For this report I calculated the effective electron mass, minimum direct gap and volume per atom of 6 crystals of space group Pmm2 with optB88-vdW, using SIESTA 5.4.2, and the results are collected in the table. Unlike the other columns, the mean atomic mass comes from the formula and not from the calculations.

| crystal | mean atomic mass (u) | electron mass (mₑ) | minimum direct gap (eV) | volume per atom (Å³) |
|---|---|---|---|---|
| Ta2O5 | 63.1 | 0.567 | 2.6 | 12.64 |
| ZrHfPb2O6 | 78.0 | 0.320 | 2.4 | 14.65 |
| ZrHfGe2O6 | 51.1 | 0.532 | 1.8 | 14.13 |
| YScIn2N4 | 52.4 | 0.189 | 1.2 | 13.23 |
| CsGeI2Cl | 99.0 | 0.158 | 0.8 | 38.01 |
| CsGeI2Br | 107.8 | 0.546 | 0.7 | 39.31 |

At the top of the range for volume per atom is CsGeI2Br with 39.31 Å³, and at the bottom is Ta2O5 with 12.64 Å³. When I compared the volume per atom with the mean atomic mass, a larger volume per atom was most of the time linked to a higher mean atomic mass. An example that breaks the pattern is ZrHfGe2O6 compared with Ta2O5. Its volume per atom (14.13 Å³) is larger than that of Ta2O5 (12.64 Å³), and still its mean atomic mass (51.1 u) is lower than the 63.1 u of Ta2O5.

I should point out that these calculations cannot tell whether every one of these crystals can be made. Some of them exist only on paper.